# Crystals of three elements: minimum direct gaps

We look at the minimum direct gaps of 10 crystals of three elements. The numbers are calculated, not measured. The method is revPBE+D3(BJ), and the program is SIESTA. These calculations use structures that were relaxed with PBE. Note the difference in origin: the mean atomic mass is set by the formula, while the other values are calculated.

| crystal | mean atomic mass (u) | minimum direct gap (eV) |
|---|---|---|
| Si3SnO8 (P3m1) | 28 | 3.07 |
| ZnSiN2 (R-3m) | 30 | 3.01 |
| MgSnO3 (R-3) | 38 | 2.77 |
| Ge3SnO8 (P3m1) | 39 | 1.74 |
| Ga4AsP3 (Cm) | 56 | 1.33 |
| Ga2BAs3 (Imm2) | 63 | 0.80 |
| La2CdS4 (I-42d) | 74 | 1.86 |
| Lu4S3O3 (Cm) | 84 | 2.00 |
| La2CdSe4 (I-42d) | 101 | 1.18 |
| La2CdTe4 (I-42d) | 129 | 0.58 |

Look at the mean atomic mass and the minimum direct gap side by side. Where the mean atomic mass is higher, the minimum direct gap is mostly smaller. Compare Lu4S3O3 with Ga4AsP3. The mean atomic mass of Lu4S3O3 is higher, 84 u against 56 u. But the minimum direct gap of Lu4S3O3 is larger, 2.00 eV against 1.33 eV. Down one group, in the series La2CdS4 1.86 eV, La2CdSe4 1.18 eV, La2CdTe4 0.58 eV, the minimum direct gap decreases steadily.